**Crystals of space group R-3m: calculated density of states near the Fermi level and formation energy**

Listed below are 11 crystals of space group R-3m together with their density of states near the Fermi level and formation energy. These quantities were computed at the PBE level, and CP2K was used for all calculations.

\begin{tabular}{lrr}
\hline
crystal & DOS within 0.2 eV of the Fermi level (states/eV per atom) & formation energy (eV/atom) \\
\hline
ScAlP2 & 0.1 & -0.90 \\
Li2ScTaRh4 & 0.5 & -0.60 \\
Li2ScNbRh4 & 0.5 & -0.54 \\
Li2ScVRh4 & 0.6 & -0.50 \\
Al2Ni3P & 0.4 & -0.48 \\
Al4CoRh & 0.5 & -0.41 \\
Al4NiRu & 0.6 & -0.37 \\
TiNiSi4 & 0.4 & -0.33 \\
AuPd4 & 1.8 & -0.01 \\
NiAg & 1.1 & 0.29 \\
Cu5Ir & 0.7 & 0.40 \\
\hline
\end{tabular}

A tendency for the density of states near the Fermi level to be higher in crystals whose formation energy is higher can be seen in the table. A deviation is observed for TiNiSi4 compared with Li2ScVRh4. Its formation energy is higher (-0.33 eV/atom against -0.50 eV/atom), but its density of states near the Fermi level (0.4 states/eV per atom) is lower than that of Li2ScVRh4 (0.6 states/eV per atom). The trend is not followed by Al2Ni3P and Li2ScTaRh4 either. With -0.48 eV/atom, Al2Ni3P has the higher formation energy of the two (compared with -0.60 eV/atom for Li2ScTaRh4), but its density of states near the Fermi level of 0.4 states/eV per atom is lower than that of Li2ScTaRh4, 0.5 states/eV per atom. Down the group, the formation energy decreases monotonically: Li2ScVRh4 -0.50 eV/atom, Li2ScNbRh4 -0.54 eV/atom, Li2ScTaRh4 -0.60 eV/atom.

These calculations do not reveal whether each of the crystals can be produced. Several of them have so far been described only on paper.